Values of minimum optical phonon frequency, volume per atom and maximum zone-centre phonon frequency without LO shift obtained for crystals of space group P3m1

The following table contains the minimum optical phonon frequency, volume per atom and maximum zone-centre phonon frequency without LO shift of 15 crystals of space group P3m1. These values were obtained by calculation with PET-MAD-S 1.6+D3(BJ), run in UPET. No calculation was needed for the mean atomic mass, which was derived from the formula of each crystal.

```
crystal     min. optical phonon at Γ (cm⁻¹)  volume per atom (Å³)  max. phonon at Γ, no LO shift (cm⁻¹)  mean atomic mass (u)
Ag4I3Cl                               16.38                  30.1                                 195.5                 106.0
Mo2Te3Se                              25.93                  24.2                                 313.3                 108.9
Ga2In2SeS3                            21.80                  24.5                                 332.1                  68.0
GeSnSe3S                              25.84                  23.7                                 341.9                  76.7
Zr4SeS7                               20.00                  23.1                                 346.6                  55.7
Ga3SbAsP                              52.12                  23.5                                 348.0                  72.8
W2Mo2TeSe7                            10.53                  21.3                                 352.5                 103.3
Mg2TeS                                68.59                  27.2                                 353.9                  52.1
TiSn2Se2S4                            23.55                  22.6                                 370.1                  63.5
HfGeSeS3                              23.04                  21.8                                 388.9                  71.0
WMoTeS3                               22.45                  19.5                                 432.6                  83.9
AlIn2P3                               51.37                  23.6                                 436.0                  58.3
SiSnSe3S                              26.89                  22.8                                 470.6                  69.3
BeCdSeS                               75.10                  20.6                                 529.5                  58.1
AlBPN                                196.71                  11.3                                 809.6                  20.7
```

A lower maximum zone-centre phonon frequency without LO shift was usually found in the crystals whose volume per atom was larger. This tendency did not hold for AlIn2P3 and W2Mo2TeSe7. Although AlIn2P3 had the larger volume per atom (23.6 Å³ against 21.3 Å³), its maximum zone-centre phonon frequency without LO shift of 436.0 cm⁻¹ was higher than the 352.5 cm⁻¹ of W2Mo2TeSe7. A further exception was Mg2TeS: its volume per atom of 27.2 Å³ was larger than that of GeSnSe3S (23.7 Å³), yet its maximum zone-centre phonon frequency without LO shift (353.9 cm⁻¹) was higher than the 341.9 cm⁻¹ found for GeSnSe3S. The largest volume per atom in the table was that of Ag4I3Cl (30.1 Å³), and the smallest was that of AlBPN (11.3 Å³). Averaged over the 3 crystals that contain phosphorus, the volume per atom was 19.5 Å³, and over the remaining ones 23.4 Å³.